## Computed volume per atom and band gap for crystals of space group P-3m1 that contain sodium

Calculated values of the volume per atom and band gap for 12 crystals of space group P-3m1 that contain sodium are summarized below. The calculations used PBEsol as implemented in Quantum ESPRESSO.

| crystal | volume per atom (Å³) | band gap (eV) |
|---|---|---|
| Rb2Na | 67.256 | 0.00 |
| RbNa5 | 44.119 | 0.00 |
| K2NaCl3 | 27.264 | 5.01 |
| NaLi2LaBi2 | 25.170 | 0.23 |
| NaLi2LaSb2 | 23.779 | 0.26 |
| NaLiS2 | 19.005 | 1.08 |
| Na2PtC2 | 18.068 | 0.18 |
| K3NaCr2O8 | 15.614 | 2.99 |
| K3NaS2O8 | 14.431 | 5.55 |
| Na2NiO2 | 13.591 | 0.00 |
| Na2CuO2 | 11.735 | 0.00 |
| NaLi2H3 | 9.817 | 3.64 |

For these crystals, knowing the volume per atom says little about the band gap. Taking only the 3 crystals that contain potassium, the mean band gap comes to 4.52 eV. Over all other entries it is 0.60 eV.

It is known that PBEsol usually gives band gaps smaller than those measured. These results do not indicate whether the crystals can all be made. Some of them have so far existed only on paper.